This table collects our r2SCAN results for the effective electron mass and minimum direct gap of 9 crystals that contain sulfur. We run all calculations in the unnamed code. The crystal structures come from an earlier relaxation with r2SCAN+rVV10.

```
crystal     structure  electron mass (mₑ)  minimum direct gap (eV)
SnPS3              Pc               0.720                     2.31
SiPS3              Pc               0.704                     1.89
PtSnS4           C2/m               0.451                     1.57
W3MoS8          P-6m2               0.658                     1.55
PtSn2Se3S3         Cm               0.761                     1.45
HfPtS4           C2/m               0.405                     1.09
ZrPtS4           C2/m               0.416                     1.02
TiPtS4           C2/m               0.448                     0.65
Bi4Sb2Te8S       C2/m               0.126                     0.44
```

As a tendency, the table pairs a larger effective electron mass with a larger minimum direct gap. The tendency does not hold for PtSn2Se3S3 and SiPS3. Although PtSn2Se3S3 has the larger effective electron mass of the two, 0.761 mₑ against 0.704 mₑ, its minimum direct gap of 1.45 eV is smaller than the 1.89 eV of SiPS3.

A second exception involves TiPtS4 and HfPtS4: TiPtS4 has the larger effective electron mass (0.448 mₑ against 0.405 mₑ), yet its minimum direct gap is smaller than that of HfPtS4 (0.65 eV against 1.09 eV). Going down the group in the series TiPtS4 0.65 eV, ZrPtS4 1.02 eV, HfPtS4 1.09 eV, the minimum direct gap increases at every step.